The following table gives the density of states near the Fermi level, change in volume per atom and distance to the site's neighbours for 18 point defects in crystals that contain carbon. The values are results of r2SCAN calculations run in VASP 6.6.1.

```
crystal      crystal structure                      defect  DOS within 0.4 eV of the Fermi level (states/eV per atom)  change in volume (%)  mean distance to neighbours (Å)
GaMo2C                P6_3/mmc  Sn-doped, cell of 32 atoms                                                       0.57                   1.5                           2.9566
Ti2CN                     R-3m                      25% Pb                                                       0.12                  19.0                           2.6848
Si3Ge4Sn3C2               Pmm2                      25% As                                                       0.25                   0.9                           2.5373
HfC                  rock salt                     12.5% F                                                       0.22                   0.5                           2.4188
MoSi4C5                   P3m1  As-doped, cell of 40 atoms                                                       0.16                   3.2                           2.3936
Mo2C                      Pbcn                      25% Si                                                       0.60                   8.8                           2.3660
NbSiC2                    P3m1   Y-doped, cell of 36 atoms                                                       0.28                   1.7                           2.3621
ZrNbCN                    P3m1                     11.1% O                                                       0.25                   0.1                           2.3283
Hf3CN2                   P-3m1   B-doped, cell of 24 atoms                                                       0.21                   1.7                           2.2919
Zr2CS                 P6_3/mmc                      25% Hf                                                       0.22                  -1.2                           2.2833
Ti8C5                     R-3m                    12.5% Zr                                                       0.48                   4.0                           2.2727
TiNbAlC                  P-3m1                      25% Zr                                                       0.33                   2.3                           2.2578
TaMoCN                    P3m1                     12.5% B                                                       0.33                   0.6                           2.2445
Ta3NbC2                   P2/m                     12.5% B                                                       0.30                   0.7                           2.2194
TiNbCN                     R3m  Mo-doped, cell of 28 atoms                                                       0.34                   0.4                           2.1955
TiC                  rock salt   N-doped, cell of 32 atoms                                                       0.14                  -0.4                           2.1633
TaVC2                   P4/mmm  Ti-doped, cell of 32 atoms                                                       0.46                  -0.7                           2.1421
Nb2AlC                P6_3/mmc   W-doped, cell of 32 atoms                                                       0.34                  -0.6                           2.1359
```

The highest density of states near the Fermi level in the table belongs to Mo2C with 25% Si (0.60 states/eV per atom), whereas the lowest density of states near the Fermi level is found for Ti2CN with 25% Pb (0.12 states/eV per atom). For the crystals considered here, the distance to the site's neighbours and the density of states near the Fermi level vary largely independently of each other. The 4 crystals that contain molybdenum have a mean density of states near the Fermi level of 0.41 states/eV per atom, compared with 0.28 states/eV per atom for the remaining ones. Although the distance to the site's neighbours of B-doped Hf3CN2 (2.2919 Å) is close to that of Ti8C5 with 12.5% Zr (2.2727 Å), the two differ clearly in density of states near the Fermi level, with 0.21 states/eV per atom against 0.48 states/eV per atom.